### Films with (11-20) faces compared by electron affinity and band gap

The table lists electron affinity and band gap for 9 films with (11-20) faces, calculated at the PBEsol level with GPAW.

| crystal | crystal structure | film | electron affinity (eV) | band gap (eV) |
|---|---|---|---|---|
| Na2HCl(11-20) | – | 7 Å, Cl at the surface | 1.5 | 3.33 |
| AlBN2(11-20) | R3m | 8.5 Å | 2.7 | 2.41 |
| ZrSiC2(11-20) | P6_3mc | 8.2 Å | 2.8 | 0.89 |
| Hg2AsI(11-20) | R3m | 4.5 Å | 3.6 | 2.02 |
| Ge(11-20) | R-3 | 6.2 Å, H-capped | 3.7 | 1.05 |
| CsNiCl3(11-20) | P6_3/mmc | 7.1 Å | 4.3 | 1.01 |
| MgGeO3(11-20) | R-3 | 7.4 Å | 4.4 | 2.65 |
| In3AsPN(11-20) | P3m1 | 8.0 Å | 4.5 | 0.61 |
| B3AsP2(11-20) | P3m1 | 8.1 Å | 5.1 | 0.43 |

Electron affinity and band gap tend to move in opposite directions across the table. An exception is MgGeO3(11-20): its electron affinity is larger than that of ZrSiC2(11-20) (4.4 eV against 2.8 eV), yet its band gap is larger (2.65 eV against 0.89 eV). Crystals that contain arsenic (3 in total) average 4.4 eV in electron affinity, the others 3.2 eV.